## Computed volume per atom and elastic constant C44 of crystals that contain calcium

The volume per atom and elastic constant C44 of 17 crystals that contain calcium, calculated at the PBE level with VASP 6.6.1, are listed in the table. The mean atomic mass is not a calculated result but follows directly from the chemical formula.

```
crystal             volume per atom (Å³)  mean atomic mass (u)  C44 (GPa)
Ca2RuH6 (Fm-3m)                     10.4                  20.8       36.5
Ca2OsH6 (Fm-3m)                     10.5                  30.7       37.0
CaH2 (fluorite)                     13.3                  14.0       28.5
BaCaHf2O6 (P4/mmm)                  14.3                  63.0       69.0
Sr3CaPtO6 (R-3c)                    14.7                  54.0       58.2
Sr2CaO3 (P-3m1)                     16.4                  43.9       60.9
Ca6SnPbO2 (Fm-3m)                   23.0                  59.8       49.7
Ca3SbN (Pm-3m)                      23.1                  51.2       49.6
CaHfS3 (R32)                        23.7                  62.9       33.0
CaSn3S4 (Pm-3m)                     24.5                  65.6       20.3
Ca3Se2S (P-6m2)                     25.7                  51.7       26.5
NaCaLaCl6 (P312)                    29.5                  46.1       15.4
Ca3SnS (Pm-3m)                      30.0                  54.2       20.6
CaPdBr6 (R-3)                       30.0                  78.2       12.4
CaMg2Bi2 (P-3m1)                    30.8                 101.3       23.2
CaTe (rock salt)                    32.8                  83.8       18.5
CaY (CsCl type)                     35.8                  64.5       25.2
```

With 69.0 GPa, the elastic constant C44 of BaCaHf2O6 is the highest in the set. The lowest elastic constant C44, 12.4 GPa, is calculated for CaPdBr6. A larger volume per atom is generally accompanied by a lower elastic constant C44, although the trend is not strict. This tendency is not followed by Sr2CaO3 and Ca2RuH6. Although the volume per atom of Sr2CaO3 is larger (16.4 Å³ against 10.4 Å³), its elastic constant C44 of 60.9 GPa is higher than the 36.5 GPa of Ca2RuH6. For the 4 crystals that contain oxygen, the elastic constant C44 averages 59.5 GPa, against 26.7 GPa for all other entries. It is known that PBE tends to give slightly larger volumes than measured, and hence slightly low densities.